Calculated densities for 10 crystals that contain carbon. Method PBE, program VASP 6.6.1. Mean atomic mass: taken from the formula, not computed.

\begin{tabular}{lrr}
\hline
crystal & mean atomic mass (u) & density (g/cm³) \\
\hline
MnC2 (cubic Laves) & 26.32 & 5.4 \\
Ru2C (P-3m1) & 71.38 & 10.3 \\
CdC3 (P4/mmm) & 37.11 & 5.6 \\
KC (Immm) & 25.55 & 1.6 \\
Ru3TeC (Pm-3m) & 88.56 & 10.4 \\
ZrTi3C4 (Pm-3m) & 35.36 & 5.3 \\
Ta2C (R-3m) & 124.64 & 14.7 \\
Ru2C (Pnnm) & 71.38 & 10.3 \\
CaBeBC (P3m1) & 17.98 & 2.4 \\
WSi4C (F-43m) & 51.37 & 6.5 \\
\hline
\end{tabular}

Crystals with a higher mean atomic mass mostly have a higher density as well. KC and CaBeBC go against the trend. Mean atomic mass: 25.55 u and 17.98 u. Density: 1.6 g/cm³ and 2.4 g/cm³, so the density of KC is lower.

Although the atoms of KC are heavier than those of CaBeBC, KC is less dense, because each atom takes up more room (26.8 Å³ against 12.2 Å³). The highest density belongs to Ta2C (14.7 g/cm³) and the lowest to KC (1.6 g/cm³). Mean density: 10.3 g/cm³ for the 3 crystals that contain ruthenium, 5.9 g/cm³ for the others.